**Computed mean nearest-neighbour distance, Poisson's ratio, Debye temperature and formation energy for crystals of space group Pm-3m that contain tin**

Below are 11 crystals of space group Pm-3m that contain tin with their mean nearest-neighbour distance, Poisson's ratio, Debye temperature and formation energy. All values were calculated with PBEsol in GPAW.

```
crystal   mean nearest-neighbour distance (Å)  Poisson's ratio  elastic Debye temperature (K)  formation energy (eV/atom)
Ca3SnO                                 2.5896           0.1751                          419.4                       −1.69
Sr3SnO                                 2.7618           0.1855                          307.1                       −1.57
Ca3SnTe4                               3.1552           0.2578                          231.0                       −1.29
Sc3SnC                                 2.4252           0.1826                          531.7                       −0.87
Sc3SnB                                 2.4907           0.1763                          492.5                       −0.64
Cd3SnS4                                2.7327           0.3046                          297.2                       −0.53
SnPb3S4                                2.9309           0.2737                          239.6                       −0.52
Sn3PbS4                                2.8864           0.2803                          267.8                       −0.47
Mg8SiSn3                               2.8264           0.2389                          341.8                       −0.19
Mg8Si3Sn                               2.7696           0.2047                          463.9                       −0.16
Fe3SnC                                 2.0564           0.2553                          610.4                       −0.04
```

Of all the crystals here, Fe3SnC has the highest Debye temperature (610.4 K) and Ca3SnTe4 the lowest (231.0 K). The table suggests that the mean nearest-neighbour distance tends to be smaller in crystals whose Debye temperature is higher, at least as a rule. Mg8SiSn3 has a higher Debye temperature than Cd3SnS4 (341.8 K against 297.2 K), but its mean nearest-neighbour distance, 2.8264 Å, is larger than that of Cd3SnS4, 2.7327 Å. If you take the 3 crystals that contain sulfur, their mean Debye temperature comes to 268.2 K, against 424.7 K for the remainder.